For each of 8 films with (100) faces, the table shows the minimum direct gap and surface energy. These are calculated values (PBE, VASP).

| crystal | crystal structure | film | minimum direct gap (eV) | surface energy (J/m²) |
|---|---|---|---|---|
| NaZnSb(100) | P4/nmm | 8.9 Å | 0.20 | 0.33 |
| K5Ca2Bi3(100) | I4/mmm | 5.7 Å | 0.34 | 0.23 |
| Ga2SbP(100) | Pmn2_1 | 6.2 Å | 0.96 | 0.44 |
| CdSnO3(100) | C2/m | 5.8 Å | 1.06 | 0.67 |
| Al2GaAs3(100) | I-4m2 | 4.1 Å | 1.77 | 0.53 |
| LiBeP(100) | P4/nmm | 7.2 Å | 1.92 | 0.71 |
| Al2GaAs2N(100) | Imm2 | 3.8 Å | 2.39 | 0.41 |
| MgTaNbO6(100) | P4_2nm | 7.2 Å | 2.82 | 0.90 |

- The minimum direct gap mostly goes up with the surface energy.
- The tendency does not hold for CdSnO3(100) and Al2GaAs2N(100). With 0.67 J/m², CdSnO3(100) has a higher surface energy than Al2GaAs2N(100) (0.41 J/m²), while its minimum direct gap, 1.06 eV, is smaller than that of Al2GaAs2N(100) (2.39 eV).
- The highest surface energy belongs to MgTaNbO6(100) (0.90 J/m²), the lowest surface energy to K5Ca2Bi3(100) (0.23 J/m²).